## Crystals of space group P4_122 compared by formation energy, lattice parameter c and volume per atom

Here 18 crystals of space group P4_122 are set side by side by their formation energy, lattice parameter c and volume per atom. Every value was computed with PBE+U using VASP 6.6.1.

| crystal | formation energy (eV/atom) | c (Å) | volume per atom (Å³) |
|---|---|---|---|
| Li2FeF4 | −2.93 | 8.58 | 11.08 |
| Tl2FeF4 | −2.23 | 9.65 | 20.19 |
| LiMnAgF4 | −2.49 | 8.97 | 13.70 |
| VZnCuO4 | −1.78 | 8.53 | 10.93 |
| ZnCoRhO4 | −1.38 | 8.52 | 11.21 |
| Ni2SeO4 | −1.05 | 8.46 | 11.59 |
| LiVZnO4 | −2.24 | 8.26 | 10.51 |
| NaTaMnO4 | −2.74 | 8.71 | 13.07 |
| NbMnAgO4 | −2.13 | 8.72 | 13.62 |
| NbNiCuO4 | −1.89 | 9.31 | 12.77 |
| NbFeAgO4 | −1.97 | 8.54 | 13.25 |
| NaLiMnF4 | −3.01 | 8.95 | 12.96 |
| LiTaFeO4 | −2.67 | 8.28 | 11.74 |
| MnZnCdO4 | −1.70 | 8.63 | 12.04 |
| NaLiCoF4 | −2.77 | 8.99 | 12.58 |
| HfMn2O4 | −2.86 | 8.95 | 13.03 |
| NbCoCuO4 | −1.97 | 9.08 | 12.81 |
| VZnAgO4 | −1.64 | 8.42 | 11.97 |

LiVZnO4 has the smallest volume per atom in the table (10.51 Å³), and Tl2FeF4 the largest (20.19 Å³). Broadly speaking, a larger lattice parameter c goes hand in hand with a larger volume per atom in this table.

Not every crystal follows suit. Although NbNiCuO4 exceeds NbMnAgO4 in lattice parameter c, with 9.31 Å against 8.72 Å, its volume per atom of 12.77 Å³ is smaller than that of NbMnAgO4, which is 13.62 Å³. Taken as a group, the 5 crystals that contain zinc reach an average volume per atom of 11.33 Å³, whereas the rest average 13.26 Å³.